This table holds the minimum direct gaps of 8 crystals of space group P-43m that contain selenium. The numbers come from HSE06@PBE calculations run in GPAW 26.7.0. Structure relaxation was a separate step. It used another method, PBE. No calculation is needed for the mean atomic mass. The formula gives it.

```
crystal     mean atomic mass (u)  minimum direct gap (eV)
Zn4Se3O                    64.30                     1.19
Cd4Se3S                    89.83                     1.39
Zn4TeSe3                   78.25                     1.83
NbTl6AsSe8                126.62                     1.83
Rb4SeS4                    61.01                     1.87
Na3YZnSe4                  59.90                     2.51
Mg3CdSe4                   62.65                     2.79
Na3YMgSe4                  55.34                     3.20
```

The minimum direct gap is largest for Na3YMgSe4 (3.20 eV) and smallest for Zn4Se3O (1.19 eV). As a rule, a larger minimum direct gap comes with a lower mean atomic mass. There may be exceptions. The trend is not strict. For NbTl6AsSe8 the minimum direct gap is 1.83 eV, for Zn4Se3O it is 1.19 eV. So NbTl6AsSe8 has the larger minimum direct gap. But the mean atomic mass of NbTl6AsSe8 (126.62 u) is higher than that of Zn4Se3O (64.30 u).